## Calculated mean nearest-neighbour distance, maximum zone-centre phonon frequency without LO shift and minimum direct gap of crystals that contain antimony

The mean nearest-neighbour distance, maximum zone-centre phonon frequency without LO shift and minimum direct gap of 7 crystals that contain antimony follow, all computed in SIESTA with PBEsol+D3(BJ).

| crystal | mean nearest-neighbour distance (Å) | max. phonon at Γ, no LO shift (cm⁻¹) | minimum direct gap (eV) |
|---|---|---|---|
| AlInSbAs (P-4m2) | 2.5888 | 346 | 0.186 |
| AlInSbP (P-4m2) | 2.5284 | 386 | 0.234 |
| GaAlSb2 (P-4m2) | 2.6427 | 341 | 0.686 |
| Al2SbAs (R3m) | 2.5071 | 372 | 0.588 |
| GaBSbP (R3m) | 2.1349 | 714 | 1.358 |
| KMgSb (P4/nmm) | 3.0943 | 287 | 1.405 |
| GaSb (wurtzite) | 2.6304 | 236 | 0.193 |

Crystals with a larger mean nearest-neighbour distance tend to have a lower maximum zone-centre phonon frequency without LO shift. Not every pair follows the rule. The mean nearest-neighbour distance of AlInSbP is larger than that of Al2SbAs, 2.5284 Å against 2.5071 Å, yet its maximum zone-centre phonon frequency without LO shift, 386 cm⁻¹, is higher than that of Al2SbAs, 372 cm⁻¹.